## Young's modulus and lattice parameter b of crystals of space group P2/m that contain boron

I ran PET-OMat-S calculations in UPET 0.3.1 on 12 crystals of space group P2/m that contain boron to get their Young's modulus and lattice parameter b. The table gives the results. Whether all of these crystals can be made is not something these calculations show. Some of them have only been proposed on paper.

```
crystal    Young's modulus (GPa)  b (Å)
MnCrB8                    536.02   2.84
VMnB8                     523.02   2.86
CrFeB8                    501.03   2.88
MnMoB8                    498.53   2.92
MnWB8                     476.99   2.92
MnFeB8                    449.47   2.92
CrRuB8                    446.40   2.93
CrNiB8                    410.59   2.91
CrCoB8                    410.31   2.91
TiTa2VB4                  318.33   3.20
Sc2InBN4                  122.46   3.41
ScGaInBN4                 110.80   3.46
```

There is a tendency for the lattice parameter b to be smaller in crystals whose Young's modulus is higher, but it does not hold for every pair. Compare MnMoB8 with CrNiB8: the first has the higher Young's modulus (498.53 GPa against 410.59 GPa) and still the larger lattice parameter b (2.92 Å against 2.91 Å). A further exception appears when I compare MnWB8 with CrCoB8. MnWB8 has the higher Young's modulus of the two, 476.99 GPa against 410.31 GPa, yet the lattice parameter b of MnWB8 is larger, with 2.92 Å against 2.91 Å for CrCoB8. The 5 crystals that contain manganese have a mean Young's modulus of 496.81 GPa, the others one of 331.42 GPa.